The table below lists the surface energy and mean nearest-neighbour distance of 8 films that contain strontium, which we calculate with PET-OMat-S in UPET.

\begin{tabular}{lrrrr}
\hline
crystal & crystal structure & film & surface energy (J/m²) & mean nearest-neighbour distance (Å) \\
\hline
SrLaI4(001) & C2/c & 6.2 Å & 0.2 & 3.24 \\
SrSi(100) & Cmcm & 7.2 Å & 0.8 & 2.85 \\
SrAl2Ga2(010) & C2/m & 8.8 Å & 0.7 & 2.78 \\
SrAlCdSi2(11-20) & P3m1 & 8.6 Å & 0.6 & 2.67 \\
SrFe2As2(101) & I4/mmm & 7.5 Å & 0.9 & 2.51 \\
SrAgSF(100) & P4/nmm & 6.1 Å & 0.7 & 2.46 \\
SrCo2As2(101) & I4/mmm & 11.1 Å & 0.8 & 2.46 \\
Sr2N(11-20) & R-3m & 9.5 Å & 0.5 & 2.43 \\
\hline
\end{tabular}

Sorting by surface energy does not bring the mean nearest-neighbour distance values into any clear order.